For 9 point defects in crystals that contain zinc we compute the outward shift of the neighbours, maximum shift of a host atom, defect formation energy and gap between filled and empty levels with PBEsol, using VASP 6.6.1, and collect the results in the table below.

\begin{tabular}{lrrrrrr}
\hline
crystal & crystal structure & defect & mean outward shift of neighbours (Å) & max. shift of a host atom (Å) & defect formation energy (eV) & gap between filled and empty levels (eV) \\
\hline
Mg3Zn2O5 & C2/m & Mg-on-Zn antisite, cell of 30 atoms & -0.024 & 0.0 & -2.884 & 2.73 \\
MgZnSi2N4 & P2\_1 & Mg-on-Zn antisite, cell of 32 atoms & 0.023 & 0.0 & -1.538 & 3.73 \\
Zn2Cd2SeS3 & P3m1 & S-on-Se antisite, cell of 32 atoms & -0.080 & 0.1 & -0.275 & 0.86 \\
ZnCu2SiSe4 & I-4 & Cu-on-Si antisite, cell of 32 atoms & 0.026 & 0.1 & 1.259 & 0.00 \\
Zn3Hg2SeS4 & R3m & S vacancy (site 2 of 4), cell of 29 atoms & -0.357 & 0.6 & 1.305 & 1.05 \\
Mg3ZnSe4 & R-3m & Zn vacancy, cell of 31 atoms & 0.048 & 0.1 & 2.388 & 0.00 \\
ZnAl4CdO8 & F-43m & O vacancy (next to 3 Al and 1 Zn), cell of 27 atoms & -0.065 & 0.4 & 5.921 & 1.99 \\
ZnAlInO4 & Imma & In vacancy, cell of 27 atoms & 0.060 & 0.1 & 7.802 & 0.00 \\
ZnSiO3 & C2/m & Si vacancy, cell of 29 atoms & 0.166 & 0.6 & 12.209 & 0.00 \\
\hline
\end{tabular}

For the defect formation energy, the Si vacancy in ZnSiO3 marks the upper end of the table at 12.209 eV, and the Mg-on-Zn antisite in Mg3Zn2O5 marks the lower end at -2.884 eV. The table shows a general tendency for the maximum shift of a host atom to rise as the defect formation energy rises. One exception concerns the In vacancy in ZnAlInO4 and the S vacancy in Zn3Hg2SeS4: the In vacancy in ZnAlInO4 has the higher defect formation energy, 7.802 eV compared with 1.305 eV, but its maximum shift of a host atom, 0.1 Å, is smaller than the 0.6 Å of the S vacancy in Zn3Hg2SeS4. A mean defect formation energy of -0.678 eV characterizes the 3 crystals that contain magnesium, compared with 4.704 eV for the others. The defects are neutral, and their energies refer to atoms exchanged with the pure elements.